### Calculated minimum direct gap and volume per atom for crystals that contain aluminium

The following table covers 12 crystals that contain aluminium. It shows their calculated minimum direct gap and volume per atom, obtained with r2SCAN in VASP 6.6.1. Keep in mind that the mean atomic mass is fixed by the formula. It is not an outcome of the calculations.

| crystal | structure | mean atomic mass (u) | minimum direct gap (eV) | volume per atom (Å³) |
|---|---|---|---|---|
| Li2AlGaO4 | C2/m | 21.82 | 5.98 | 8.405 |
| Al5GaN6 | P4/mmm | 24.06 | 3.97 | 8.425 |
| AlGa2N3 | P6_3mc | 34.74 | 2.97 | 11.089 |
| LiAlSn2O6 | Pmm2 | 36.73 | 1.37 | 12.125 |
| LiZrAlPd | F-43m | 57.89 | 1.27 | 15.908 |
| AlCl3 | R-3c | 33.33 | 4.13 | 20.255 |
| NaAlGe | half-Heusler | 40.87 | 0.71 | 20.879 |
| Al5GaAs2P4 | Cm | 39.86 | 1.93 | 21.220 |
| ZnAlAsS | R3m | 49.84 | 1.81 | 21.248 |
| Al3Ga2In3P8 | Cm | 50.79 | 1.78 | 22.239 |
| Al4SbAs2P | P3m1 | 51.31 | 0.93 | 23.793 |
| AlIn2Sb3 | C222_1 | 103.65 | 0.66 | 33.160 |

Most crystals with a larger volume per atom also have a higher mean atomic mass. This is a tendency, not a strict rule. The tendency does not hold everywhere. Take Al5GaAs2P4 and LiZrAlPd. The volume per atom of Al5GaAs2P4 is 21.220 Å³ and that of LiZrAlPd is 15.908 Å³, so Al5GaAs2P4 has the larger volume per atom. Even so, the mean atomic mass of Al5GaAs2P4 is lower than that of LiZrAlPd, 39.86 u compared with 57.89 u.